A table of surface energy, electron affinity, ionisation energy and minimum direct gap for films that contain selenium

We worked through 16 films that contain selenium in GPAW, computing the surface energy, electron affinity, ionisation energy and minimum direct gap of each with PBEsol, and the results went into the table below.

| crystal | crystal structure | film | surface energy (J/m²) | electron affinity (eV) | ionisation energy (eV) | minimum direct gap (eV) |
|---|---|---|---|---|---|---|
| Ca4Sb2Se(11-20) | P-6m2 | 12.4 Å | 0.6 | 2.8 | 3.66 | 0.895 |
| Pb5Te3Se2(010) | C2/m | 6.3 Å | 0.2 | 3.4 | 4.37 | 0.952 |
| Pb2SeS(11-20) | P3m1 | 8.4 Å | 0.3 | 3.7 | 4.48 | 0.987 |
| HgPb3Te3Se(010) | Amm2 | 12.1 Å | 0.3 | 3.9 | 4.76 | 0.938 |
| Co2SbAsSe2(001) | P2_1 | 17.4 Å | 1.1 | 4.6 | 4.82 | 0.321 |
| Pb3TeSe2(110) | P2/m | 7.6 Å | 0.4 | 4.2 | 4.86 | 0.797 |
| CdPbSeS(11-20) | R3m | 4.0 Å | 0.2 | 3.4 | 5.13 | 2.146 |
| InSe(001) | Pnnm | 8.3 Å | 0.3 | 4.2 | 5.38 | 1.281 |
| ZnBe2CdTe3Se(010) | Cm | 8.2 Å | 0.4 | 3.4 | 5.54 | 2.181 |
| Cd3TeSeS(11-20) | P3m1 | 6.5 Å | 0.3 | 4.0 | 5.55 | 1.519 |
| ZnHgTeSe(11-20) | P3m1 | 4.3 Å | 0.2 | 3.6 | 5.64 | 1.994 |
| Zn2HgSe3(100) | Imm2 | 4.1 Å | 0.3 | 3.8 | 5.64 | 1.859 |
| ZnCd2SeS2(100) | I-4m2 | 4.1 Å | 0.3 | 3.7 | 5.64 | 1.946 |
| ZnSe(10-10) | wurtzite | 3.5 Å | 0.3 | 3.4 | 5.72 | 2.292 |
| MgCdSe2(11-20) | P3m1 | 10.7 Å | 0.4 | 4.1 | 5.92 | 1.851 |
| BeSe(110) | zinc blende | 5.4 Å | 0.7 | 4.4 | 6.08 | 2.156 |

As a tendency rather than a strict rule, the crystals with the higher ionisation energies also had the larger minimum direct gaps. Take MgCdSe2(11-20) and ZnBe2CdTe3Se(010). MgCdSe2(11-20) had a higher ionisation energy (5.92 eV vs. 5.54 eV) but a smaller minimum direct gap (1.851 eV vs. 2.181 eV), which went against the trend.

ZnSe(10-10) stood out with the largest minimum direct gap of the set, 2.292 eV, and Co2SbAsSe2(001) with the smallest minimum direct gap, 0.321 eV. Among the 5 crystals that contain zinc, the average minimum direct gap was 2.054 eV, against 1.258 eV among all the others.